### Crystals that contain chromium: transverse speed of sound, formation energy and shear modulus

Entries: 16 crystals that contain chromium. For each, transverse speed of sound, formation energy and shear modulus as calculated with PBEsol (VASP).

| crystal | structure | transverse speed of sound (km/s) | formation energy (eV/atom) | shear modulus (GPa) |
|---|---|---|---|---|
| Cr2Tl | I4/mmm | 2.5 | 0.56 | 71 |
| CrMo3 | Fm-3m | 3.5 | 0.06 | 123 |
| Cr2Ga | I4/mmm | 3.7 | −0.06 | 107 |
| VCr3 | Fm-3m | 3.8 | −0.07 | 110 |
| HfCrC2 | P4/mmm | 4.1 | −0.23 | 166 |
| CrMoCN | P-6m2 | 5.7 | −0.38 | 258 |
| Cr2WSi6 | C222 | 4.8 | −0.42 | 161 |
| CrSi2 | P6_422 | 5.7 | −0.47 | 167 |
| CrSi2 | P6_222 | 5.7 | −0.47 | 167 |
| CrB | Cmcm | 6.1 | −0.58 | 235 |
| CrB | I4_1/amd | 6.2 | −0.59 | 244 |
| HfCr3N4 | Pm-3m | 4.5 | −0.86 | 170 |
| LiCrS2 | C2/m | 3.6 | −1.03 | 45 |
| CaCrO4 | I4_1/amd | 3.0 | −2.45 | 29 |
| SrCrO4 | I4_1/amd | 2.4 | −2.47 | 21 |
| CsRbKCrF6 | F-43m | 2.1 | −2.83 | 18 |

The highest transverse speed of sound belongs to CrB (I4_1/amd) (6.2 km/s) and the lowest to CsRbKCrF6 (2.1 km/s). Where the transverse speed of sound is higher, the shear modulus is mostly higher too. Exception: Cr2Ga has the higher transverse speed of sound (3.7 km/s vs 3.5 km/s for CrMo3), but its shear modulus is lower (107 GPa vs 123 GPa). The 3 crystals that contain silicon average 5.4 km/s in transverse speed of sound. The others average 3.9 km/s.